This table gives effective electron mass and density for 14 crystals that contain hafnium. Calculations done in VASP 6.6.1 at the r2SCAN level.

| crystal | structure | electron mass (mₑ) | density (g/cm³) |
|---|---|---|---|
| Y2Hf2O7 | C2/m | 0.485 | 6.067 |
| HfGeSn2O8 | Cmm2 | 0.296 | 7.420 |
| Zr4HfO10 | R-3m | 0.932 | 7.127 |
| Zr3HfO8 | C222 | 0.654 | 5.637 |
| Hf2TiPb3O9 | Pm | 1.331 | 9.453 |
| HfGeSn2O8 | Pmmm | 0.278 | 7.385 |
| HfSi2N4 | Imma | 0.385 | 6.909 |
| Hf2TiGeO8 | Cm | 5.508 | 6.478 |
| HfGeO4 | P-42_1m | 0.484 | 8.017 |
| HfGeO4 | P4/nbm | 1.025 | 8.624 |
| HfSi4C5 | R3m | 0.488 | 5.111 |
| NaScHfTiO6 | F-43m | 0.758 | 5.365 |
| Sc2Hf2O7 | Fd-3m | 0.689 | 7.074 |
| ZrHfPb2O6 | Pmm2 | 0.329 | 9.004 |

For effective electron mass, Hf2TiGeO8 is at the top with 5.508 mₑ and HfGeSn2O8 (Pmmm) at the bottom with 0.278 mₑ. In this table, density does not track effective electron mass in any visible way. Average effective electron mass: 2.532 mₑ over the 3 crystals that contain titanium, 0.550 mₑ over all others. HfGeO4 (P-42_1m) and HfSi4C5 barely differ in effective electron mass (0.484 mₑ, 0.488 mₑ). In density they are well apart (8.017 g/cm³, 5.111 g/cm³).